**Crystals that contain germanium compared by density of states near the Fermi level and mean nearest-neighbour distance**

Here we compare 11 crystals that contain germanium by their density of states near the Fermi level and mean nearest-neighbour distance. All values come from calculations with PW91 in VASP.

```
crystal,structure,DOS within 0.2 eV of the Fermi level (states/eV per atom),mean nearest-neighbour distance (Å)
LaAlGe,P4/nmm,0.7,2.875
SiGe2,I4/mmm,0.4,2.734
MoGe2,I4/mmm,0.3,2.697
RhGe,CsCl type,1.2,2.671
TiTaSi2Ge2,F222,0.3,2.593
IrRuGe,P6_3/mmc,0.7,2.564
CoNi2Ge6,I4/mmm,0.4,2.473
TaNi6SiGe,P-6,0.5,2.420
CoPdGe2,Pmn2_1,0.4,2.417
TaCo6SiGe,P-6,1.2,2.408
NiGe,Pnma,0.3,2.357
```

The smallest mean nearest-neighbour distance belongs to NiGe (2.357 Å), the largest mean nearest-neighbour distance to LaAlGe (2.875 Å). In this table, the mean nearest-neighbour distance and the density of states near the Fermi level show no clear relation. With 2.417 Å and 2.408 Å, CoPdGe2 and TaCo6SiGe almost match in mean nearest-neighbour distance, yet they reach a density of states near the Fermi level of 0.4 states/eV per atom and 1.2 states/eV per atom.